**Electron affinity, minimum direct gap and ionisation energy of films that contain tellurium**

Each row is one of 9 films that contain tellurium. The columns give the electron affinity, minimum direct gap and ionisation energy. These are calculated values (rev-vdW-DF2, VASP). We did not relax the structures with the same method. The relaxation was done before, with PBEsol.

\begin{tabular}{lrrrrr}
\hline
crystal & crystal structure & film & electron affinity (eV) & minimum direct gap (eV) & ionisation energy (eV) \\
\hline
Pb2TeS(110) & P4/mmm & 6.3 Å & 3.668 & 0.87 & 4.53 \\
PbTe(001) & rock salt & 16.1 Å & 3.932 & 0.77 & 4.71 \\
Ge4Sn2Te3Se3(010) & Cm & 12.5 Å & 4.297 & 0.58 & 4.73 \\
InTlTe2(101) & I4/mcm & 10.8 Å & 4.293 & 0.89 & 4.85 \\
Ge3TeSeS(010) & Cm & 7.9 Å & 4.257 & 0.90 & 5.00 \\
LiSbTe2(100) & P-42\_1m & 14.6 Å & 4.524 & 0.77 & 5.06 \\
In2TeS(100) & Pmn2\_1 & 6.3 Å & 4.916 & 0.25 & 5.11 \\
ZnTe(10-10) & wurtzite & 14.8 Å & 3.723 & 1.53 & 5.25 \\
TeSe5(100) & C2 & 21.1 Å & 5.182 & 0.58 & 5.64 \\
\hline
\end{tabular}

Compare the electron affinity and minimum direct gap columns. Mostly, where the electron affinity is larger, the minimum direct gap is smaller. The trend is not strict. For InTlTe2(101) the electron affinity is 4.293 eV, for PbTe(001) it is 3.932 eV. So InTlTe2(101) has the larger electron affinity. But the minimum direct gap of InTlTe2(101) (0.89 eV) is larger than that of PbTe(001) (0.77 eV).

There is a further exception. Ge3TeSeS(010) has a larger electron affinity than Pb2TeS(110), 4.257 eV against 3.668 eV. Its minimum direct gap, however, is larger. The values are 0.90 eV for Ge3TeSeS(010) and 0.87 eV for Pb2TeS(110). The electron affinity of Pb2TeS(110) is 3.668 eV. That of ZnTe(10-10) is 3.723 eV, almost the same. Still, their minimum direct gap values differ clearly: 0.87 eV and 1.53 eV.